## Mean nearest-neighbour distance, minimum direct gap and ionisation energy for a set of films that contain silver

The table lists mean nearest-neighbour distance, minimum direct gap and ionisation energy for 10 films that contain silver. All values were calculated with PBEsol in VASP.

| crystal | crystal structure | film | mean nearest-neighbour distance (Å) | minimum direct gap (eV) | ionisation energy (eV) |
|---|---|---|---|---|---|
| Ga2CuAgO4(11-20) | P-6m2 | 4.5 Å | 1.870 | 0.47 | 4.75 |
| Ag2O(111) | Pn-3m | 5.4 Å | 2.045 | 0.73 | 5.40 |
| CuAgS(100) | Cmcm | 7.8 Å | 2.254 | 1.58 | 5.55 |
| AgP2(001) | P2_1/c | 14.2 Å | 2.261 | 0.34 | 5.22 |
| Cu2AgCl3(100) | I-4m2 | 5.7 Å | 2.290 | 1.11 | 5.04 |
| InAgS2(110) | I-42d | 6.2 Å | 2.426 | 1.51 | 5.84 |
| Ag2Se(010) | Cmcm | 7.8 Å | 2.502 | 1.08 | 5.16 |
| AgCl(110) | – | 10 Å, Ag at the surface | 2.656 | 0.87 | 5.46 |
| CaAgAs(11-20) | P6_3/mmc | 8.8 Å | 2.675 | 0.23 | 3.99 |
| AgI(110) | rock salt | 6.3 Å | 2.922 | 0.46 | 5.12 |

No clear trend links mean nearest-neighbour distance to minimum direct gap in this set.